### Results for crystals that contain titanium: phonon-limited resistivity at 300 K and longitudinal speed of sound

Values of phonon-limited resistivity at 300 K and longitudinal speed of sound for 10 crystals that contain titanium are given below. They were calculated with the unnamed code at the PBEsol level. The atomic mass column is taken from the formula. It was not calculated.

```
crystal     structure  resistivity from phonons at 300 K (μΩ cm)  mean atomic mass (u)  longitudinal speed of sound (km/s)
TiTa3Si2         Fmm2                                         32                   108                               5.775
TiTaRu2        P4/mmm                                         37                   108                               5.514
TiTa2CN2        P-6m2                                         32                    75                               6.843
TiRuGe         P4/nmm                                         35                    74                               5.220
Ti2NiMo        P4/mmm                                         29                    63                               5.748
ZrTiTaSi6          P2                                         14                    54                               7.423
Ti4InGeC2       P-6m2                                         19                    50                               7.047
Zr2TiNiSi4         Pm                                         72                    50                               5.933
Zr2TiNbN4       P-6m2                                         41                    47                               8.196
Ti2VC3         I4/mmm                                         30                    30                              10.223
```

- Crystals with a higher mean atomic mass mostly have a lower longitudinal speed of sound.
- The tendency does not hold for TiTa3Si2 and TiRuGe. Here TiTa3Si2 has the higher mean atomic mass, 108 u against 74 u, but a higher longitudinal speed of sound, 5.775 km/s against 5.220 km/s.
- Averaged over the 3 crystals that contain carbon, the longitudinal speed of sound is 8.038 km/s. Over the remaining crystals it is 6.258 km/s.